**Elastic constant C44, density, Debye temperature and Fermi velocity across crystals of the Cu3Au type, as calculated**

The elastic constant C44, density, Debye temperature and Fermi velocity shown for these 15 crystals of the Cu3Au type are calculated values, obtained with LDA in VASP.

```
crystal  C44 (GPa)  density (g/cm³)  elastic Debye temperature (K)  mean Fermi velocity (×10⁵ m/s)
NbZn3        105.2             8.46                         434.63                            5.64
Pt3Pb         66.6            19.84                         218.11                            3.04
Al3Cu         30.1             4.16                         425.24                           12.22
Ag3Hg         46.5            12.78                         201.97                           13.30
Ni3Pd        136.7            10.48                         460.38                            2.54
Al3Rh         53.3             5.48                         434.10                            6.33
Fe3Au        132.1            12.34                         375.87                            3.05
InAg3         49.9            10.64                         218.08                           12.48
Ti3Hg         71.3             8.69                         332.32                            2.31
YIn3          34.3             7.82                         239.03                            7.16
Ag3Au         57.8            13.37                         226.25                           10.82
VZn3         105.1             7.96                         449.50                            3.81
GaPt3        116.6            18.75                         313.43                            3.62
ZnPt3        115.8            18.84                         293.09                            4.62
YSn3          34.4             7.58                         200.51                            7.25
```

At the top stands Ni3Pd, whose elastic constant C44 of 136.7 GPa is the highest in the table. At the other end lies Al3Cu, at 30.1 GPa. A higher elastic constant C44 generally goes with a lower Fermi velocity here, although individual crystals may not follow it. One pair that goes against it is GaPt3 and Ti3Hg. Although GaPt3 has the higher elastic constant C44, 116.6 GPa compared with 71.3 GPa, its Fermi velocity of 3.62 ×10⁵ m/s is higher than the 2.31 ×10⁵ m/s of Ti3Hg. ZnPt3 and Pt3Pb also go against the trend: ZnPt3 has the higher elastic constant C44, 115.8 GPa against 66.6 GPa, yet its Fermi velocity is higher than that of Pt3Pb, 4.62 ×10⁵ m/s against 3.04 ×10⁵ m/s. Splitting the table helps: the 3 entries that contain zinc average 108.7 GPa in elastic constant C44, the remaining ones 69.1 GPa.